We calculated the mean nearest-neighbour distance and density of 8 crystals that contain selenium with r2SCAN in VASP 6.6.1, and the table collects the results. The mean atomic mass needs no calculation beyond the formula itself.

\begin{tabular}{lrrr}
\hline
crystal & mean nearest-neighbour distance (Å) & mean atomic mass (u) & density (g/cm³) \\
\hline
Mg3ZnTe2Se2 (Cmmm) & 2.75 & 68.93 & 4.957 \\
AlAgSe2 (Pmn2\_1) & 2.40 & 73.20 & 4.893 \\
Cd8Se5S3 (R3m) & 2.60 & 86.89 & 5.232 \\
Cd3TeSe2 (P-3m1) & 2.89 & 103.80 & 6.977 \\
LaLuSe3 (Pnma) & 2.81 & 110.16 & 6.637 \\
Ag2HgGeTe3Se (Cm) & 2.59 & 118.84 & 6.436 \\
Hg6TeSe3S2 (Pm) & 2.63 & 136.01 & 7.684 \\
CdHg6Te4Se3 (R3m) & 2.76 & 147.38 & 7.429 \\
\hline
\end{tabular}

Hg6TeSe3S2 has the highest density in the table, 7.684 g/cm³, and AlAgSe2 the lowest, 4.893 g/cm³. Comparing any two crystals, the one with the higher density usually has the higher mean atomic mass too.

Cd3TeSe2 and Ag2HgGeTe3Se go against this tendency: Cd3TeSe2 has the higher density (6.977 g/cm³ against 6.436 g/cm³), yet its mean atomic mass, 103.80 u, is lower than that of Ag2HgGeTe3Se, 118.84 u. More room per atom makes Ag2HgGeTe3Se less dense than Cd3TeSe2. The volume per atom is 30.7 Å³ for Ag2HgGeTe3Se and 24.7 Å³ for Cd3TeSe2, and this more than offsets the higher mean atomic mass of Ag2HgGeTe3Se. A mean density of 7.183 g/cm³ holds for the 3 crystals that contain mercury, against 5.739 g/cm³ for the rest.